Calculated volume per atom and density of crystals that contain tungsten

Below are volume per atom and density for 11 crystals that contain tungsten. These are calculated values, obtained with PBE in GPAW. The atomic mass column is taken from the formula. It was not calculated. PBE usually gives volumes slightly larger than measured, and so densities slightly too low.

| crystal | mean atomic mass (u) | volume per atom (Å³) | density (g/cm³) |
|---|---|---|---|
| VCrW2N4 (P2/m) | 66 | 9.38 | 11.655 |
| TaW2Mo2C5 (P3m1) | 80 | 10.66 | 12.472 |
| HfWN2 (P-3m1) | 98 | 11.02 | 14.699 |
| W6C5 (C2/m) | 106 | 11.03 | 15.923 |
| TiWC (P3m1) | 81 | 12.63 | 10.683 |
| WMoSi3Ge (P4mm) | 73 | 14.08 | 8.581 |
| Nb3Al2WC2 (P3m1) | 68 | 14.30 | 7.845 |
| WMoO6 (Cmm2) | 47 | 14.38 | 5.426 |
| WSiGe (Cm) | 95 | 14.56 | 10.814 |
| TaW3 (Cmmm) | 183 | 16.56 | 18.366 |
| TiWMoSnS8 (P-1) | 59 | 21.03 | 4.625 |

TaW3 has the highest density in the table, at 18.366 g/cm³. TiWMoSnS8 has the lowest, at 4.625 g/cm³. The density and the mean atomic mass tend to increase together in this table. An exception: VCrW2N4 has a higher density than TiWC (11.655 g/cm³ against 10.683 g/cm³), yet its mean atomic mass of 66 u is lower than the 81 u of TiWC. The volume per atom of TiWC is 12.63 Å³, against 9.38 Å³ for VCrW2N4. This explains why TiWC is less dense despite its heavier atoms. Density is mean atomic mass over volume per atom. Of the crystals listed, 4 contain molybdenum. Their mean density is 7.776 g/cm³, against 12.855 g/cm³ for the others.